We report here the volume per atom and formation energy of 12 crystals that contain germanium, each calculated with PBEsol in GPAW.

| crystal | structure | volume per atom (Å³) | formation energy (eV/atom) |
|---|---|---|---|
| CsRbGeI6 | F-43m | 39.529 | −1.005 |
| Ge4Se3S | P4/mmm | 20.847 | −0.256 |
| ZrHfV2Si2Ge2 | Pmm2 | 15.920 | −0.371 |
| Ta3Si3Ge5C | P3m1 | 19.603 | 0.410 |
| Zn2Ru4GeSn | P4/mmm | 13.990 | −0.053 |
| LiFe6Si2Ge2 | R3m | 11.948 | −0.311 |
| Ge2SeS | Cm | 20.467 | −0.275 |
| GeBi2Te3Se | Imm2 | 31.597 | −0.079 |
| Pt4SiGe | P-6m2 | 14.953 | −0.356 |
| LiGaGe | P6_3mc | 17.202 | −0.284 |
| Si3Ge2Sn | Cm | 23.145 | 0.079 |
| Ge2SnPb | Cm | 29.807 | 0.170 |

The volume per atom and the formation energy do not appear to be related in any systematic way here. The formation energy ranges from −1.005 eV/atom for CsRbGeI6 to 0.410 eV/atom for Ta3Si3Ge5C. A mean formation energy of 0.065 eV/atom is found for the 3 crystals that contain tin, and one of −0.281 eV/atom for all others.